This section collects ionisation energy, band gap and electron affinity for 12 films that contain bromine. All values are my own HSEsol results from VASP 6.6.1. I took the structures from an earlier relaxation at the PBEsol level.

| crystal | crystal structure | film | ionisation energy (eV) | band gap (eV) | electron affinity (eV) |
|---|---|---|---|---|---|
| Rb2Ag5Br7(110) | – | 14 Å, Rb at the surface | 2.830 | 1.842 | 0.988 |
| Na2Ag5Br7(110) | – | 14 Å, Na at the surface | 5.449 | 2.502 | 2.947 |
| LiCrPBr(11-20) | P3m1 | 5.3 Å | 5.549 | 1.236 | 4.313 |
| Na4H2BrCl(11-20) | – | 7 Å, Br at the surface | 5.783 | 4.275 | 1.508 |
| Ge4Br(111) | – | 13 Å, H-capped, Br at the surface | 5.908 | 0.848 | 5.061 |
| Sc2BiBrO4(101) | – | 7 Å, O at the surface | 6.089 | 3.907 | 2.182 |
| AgBr(110) | – | 14 Å, Ag at the surface | 6.272 | 1.917 | 4.355 |
| LiCuBr2(100) | Pmn2_1 | 6.0 Å | 6.484 | 3.873 | 2.612 |
| Sc2BiSeBrO3(101) | – | 7 Å, Se at the surface | 6.894 | 3.478 | 3.416 |
| Sc2BiSBrO3(101) | – | 7 Å, S at the surface | 7.219 | 3.904 | 3.315 |
| KBrO3(11-20) | R3m | 11.8 Å | 7.616 | 5.487 | 2.129 |
| Ca2BrF3(010) | – | 7 Å, Br at the surface | 8.433 | 6.471 | 1.963 |

The band gap ranges from 0.848 eV for Ge4Br(111) to 6.471 eV for Ca2BrF3(010). I see a general tendency for band gap and ionisation energy to increase together. The tendency does not hold for Na4H2BrCl(11-20) and Sc2BiSeBrO3(101). Although Na4H2BrCl(11-20) has the larger band gap, 4.275 eV compared with 3.478 eV, its ionisation energy of 5.783 eV is lower than the 6.894 eV of Sc2BiSeBrO3(101). Taking only the 3 crystals that contain silver, the mean band gap is 2.087 eV, compared with 3.720 eV for all other entries.